## Calculated maximum gap near the Fermi level and distance to the site's neighbours of point defects in crystals that contain sulfur

Using r2SCAN in VASP, we calculate the maximum gap near the Fermi level and distance to the site's neighbours for each of 6 point defects in crystals that contain sulfur. The table shows the values.

| crystal | crystal structure | defect | max. gap near the Fermi level (eV) | mean distance to neighbours (Å) |
|---|---|---|---|---|
| ZnS | zinc blende | P-doped, cell of 32 atoms | 2.53 | 2.296 |
| AgHgAsS3 | Cc | 16.7% Li | 1.53 | 2.522 |
| Zn4SeS3 | Pm | 16.7% Cl | 2.18 | 2.570 |
| Cd6Te2Se3S | P3m1 | 5.56% Ga | 0.42 | 2.604 |
| MgCd2S3 | Pmn2_1 | 8.33% Sb | 1.04 | 2.750 |
| PbS | rock salt | Mg-doped, cell of 32 atoms | 0.68 | 2.766 |

In most cases, a larger distance to the site's neighbours goes with a smaller maximum gap near the Fermi level. The tendency does not hold for Zn4SeS3 with 16.7% Cl and AgHgAsS3 with 16.7% Li. Although Zn4SeS3 with 16.7% Cl has the larger distance to the site's neighbours of the two, 2.570 Å against 2.522 Å, its maximum gap near the Fermi level of 2.18 eV is larger than the 1.53 eV of AgHgAsS3 with 16.7% Li. The maximum gap near the Fermi level ranges from 0.42 eV for Cd6Te2Se3S with 5.56% Ga to 2.53 eV for P-doped ZnS.